We calculated the surface energy and mean nearest-neighbour distance of 13 films that contain copper with PET-MAD-S 1.6, running the calculations in UPET. The table gathers the results.

\begin{tabular}{lrrrr}
\hline
crystal & crystal structure & film & surface energy (J/m²) & mean nearest-neighbour distance (Å) \\
\hline
CuAuSn2(11-20) & P-3m1 & 8.6 Å & 0.854 & 2.6514 \\
SrCaCu2P2(11-20) & P-3m1 & 6.0 Å & 1.187 & 2.4791 \\
TaCu(11-20) & R-3m & 5.5 Å & 1.972 & 2.5875 \\
CuAuSn8(010) & C222 & 11.8 Å & 0.356 & 2.7507 \\
InCuO2(11-20) & R3m & 3.5 Å & 0.701 & 1.9331 \\
Al2Cu(0001) & CdI2 type & 6.2 Å & 1.024 & 2.6112 \\
TlCu2Se2(100) & I4/mmm & 5.7 Å & 0.415 & 2.4952 \\
Al5Cu(100) & Cmmm & 5.9 Å & 1.192 & 2.6929 \\
CuAu2Pt3(100) & C2/m & 4.3 Å & 1.702 & 2.6190 \\
Al3CuAg(11-20) & P3m1 & 8.4 Å & 1.014 & 2.5295 \\
AlCu(11-20) & R-3m & 5.6 Å & 1.383 & 2.4839 \\
Al2NiCu(110) & P4/mmm & 8.3 Å & 1.364 & 2.4600 \\
Cu3Pt(111) & Cu3Au type & 4.3 Å & 1.694 & 2.5472 \\
\hline
\end{tabular}

Start by finding the ends of the range. CuAuSn8(010) has the largest mean nearest-neighbour distance in the table, 2.7507 Å, and InCuO2(11-20) has the smallest mean nearest-neighbour distance, 1.9331 Å. Plotting mean nearest-neighbour distance against surface energy for these crystals would give no clear trend.